This table contains maximum gap near the Fermi level and substitution energy of 10 hydrogen-doped crystals. The values come from PBEsol calculations run in VASP 6.6.1.

| crystal | crystal structure | defect | max. gap near the Fermi level (eV) | substitution energy (eV) |
|---|---|---|---|---|
| SrSiO3 | P-1 | H-doped, cell of 30 atoms | 4.53 | 6.725 |
| Si2N2O | Cmc2_1 | H-doped, cell of 60 atoms | 2.91 | 6.657 |
| Mg2ZnO3 | I4/mmm | H-doped, cell of 30 atoms | 3.14 | 5.712 |
| LiF | wurtzite | H-doped, cell of 36 atoms | 5.79 | 5.197 |
| In2SiGeO7 | Cm | H-doped, cell of 33 atoms | 2.47 | 4.708 |
| Nb2O5 | Pbam | H-doped, cell of 28 atoms | 2.45 | 4.450 |
| SrSnF4 | R-3m | H-doped, cell of 24 atoms | 2.64 | 4.390 |
| Ta2O5 | Cmmm | H-doped, cell of 28 atoms | 2.31 | 4.338 |
| ZnIn4CdO8 | F-43m | H-doped, cell of 28 atoms | 1.64 | 4.083 |
| Ba3ZrSn2O9 | P4/mmm | H-doped, cell of 30 atoms | 1.85 | 4.051 |

Where the maximum gap near the Fermi level is larger, the substitution energy is usually higher too. Compared with H-doped Si2N2O, H-doped LiF has a larger maximum gap near the Fermi level (5.79 eV against 2.91 eV) but a lower substitution energy (5.197 eV against 6.657 eV), contrary to the tendency.